For 16 crystals of two elements I calculated the longitudinal speed of sound, elastic constant C44 and Poisson's ratio with LDA, using VASP, and the following table sets out the results. The mean atomic mass in the table is not a result of the calculations. It follows directly from the formula.

| crystal | longitudinal speed of sound (km/s) | C44 (GPa) | mean atomic mass (u) | Poisson's ratio |
|---|---|---|---|---|
| In2Cd (antifluorite) | 2.792 | 7.1 | 114.02 | 0.44 |
| OsPb (P2_13) | 3.376 | 23.3 | 198.71 | 0.42 |
| VFe (CsCl type) | 6.466 | 72.3 | 53.39 | 0.41 |
| VO2 (fluorite) | 9.282 | 71.7 | 27.65 | 0.33 |
| AlRu (P2_13) | 6.484 | 100.0 | 64.03 | 0.32 |
| ZnS (zinc blende) | 5.610 | 51.4 | 48.72 | 0.31 |
| CaLi2 (cubic Laves) | 4.939 | 8.7 | 17.99 | 0.31 |
| InP (zinc blende) | 4.885 | 45.6 | 72.90 | 0.29 |
| SnS (rock salt) | 4.570 | 19.0 | 75.38 | 0.28 |
| BaSe (rock salt) | 3.814 | 15.5 | 108.15 | 0.27 |
| LiZn (Fd-3m) | 4.700 | 58.0 | 36.16 | 0.25 |
| SiC (wurtzite) | 12.157 | 154.0 | 20.05 | 0.17 |
| WSi2 (I4/mmm) | 7.187 | 217.2 | 80.00 | 0.17 |
| BAs (zinc blende) | 7.795 | 153.9 | 42.87 | 0.15 |
| BP (wurtzite) | 11.450 | 137.3 | 20.89 | 0.14 |
| TiB2 (P6/mmm) | 11.793 | 286.2 | 23.16 | 0.13 |

The elastic constant C44 ranges from 7.1 GPa for In2Cd up to 286.2 GPa for TiB2. If I compare two crystals from the table, the one with the higher longitudinal speed of sound more often than not has the higher elastic constant C44.

I would point to CaLi2 and OsPb as a case that goes against this. Although CaLi2 has the higher longitudinal speed of sound (4.939 km/s, compared with 3.376 km/s), its elastic constant C44 (8.7 GPa) is lower than that of OsPb (23.3 GPa). Among the 3 crystals that contain boron, the elastic constant C44 averages 192.5 GPa. Among the others it averages 64.9 GPa.